We calculated the band gaps of 8 crystals that contain fluorine with HSE06, using the unnamed plane-wave code. The results are collected in the table. The calculations used structures that had first been relaxed with r2SCAN. Mind that the mean atomic mass is not calculated here. It is fixed by the chemical formula.

```
crystal                    band gap (eV)  mean atomic mass (u)
MnIn2F4 (I4/mmm)                     2.5                 51.51
CaF2 (fluorite)                      9.4                 26.02
MoBiF6 (R-3)                         3.5                 52.36
Ba2CuO2F (R-3m)                      3.8                 64.87
HfZnF6 (R-3)                         8.7                 44.73
ZnAgF3 (cubic perovskite)            3.8                 46.05
SrF2 (P-62m)                         9.0                 41.87
SrMnPF (P4/nmm)                      0.0                 48.13
```

The band gap ranges from 0.0 eV for SrMnPF to 9.4 eV for CaF2. If one sorts the crystals by band gap, the mean atomic mass mostly moves the other way: a larger band gap tends to come with a lower mean atomic mass. Compare Ba2CuO2F with SrMnPF. The band gap of Ba2CuO2F is larger (3.8 eV against 0.0 eV), while its mean atomic mass is higher (64.87 u against 48.13 u), contrary to the tendency.